# Elemental crystals: density and mean nearest-neighbour distance

The entries in the table are the density and mean nearest-neighbour distance of 9 elemental crystals, computed with PBEsol in VASP.

| crystal | density (g/cm³) | mean nearest-neighbour distance (Å) |
|---|---|---|
| Ru (bcc) | 12.22 | 2.61 |
| Tl (fcc) | 11.97 | 3.42 |
| Co (P6_3/mmc) | 9.46 | 2.44 |
| Co (I4/mmm) | 9.30 | 2.39 |
| Co (bcc) | 9.30 | 2.39 |
| Nb (Pm-3n) | 8.63 | 2.69 |
| Zn (I-43d) | 7.19 | 2.65 |
| Ga (Cmcm) | 6.47 | 2.69 |
| S (P3_221) | 2.14 | 2.07 |

The density does not follow the mean nearest-neighbour distance in any recognisable way here.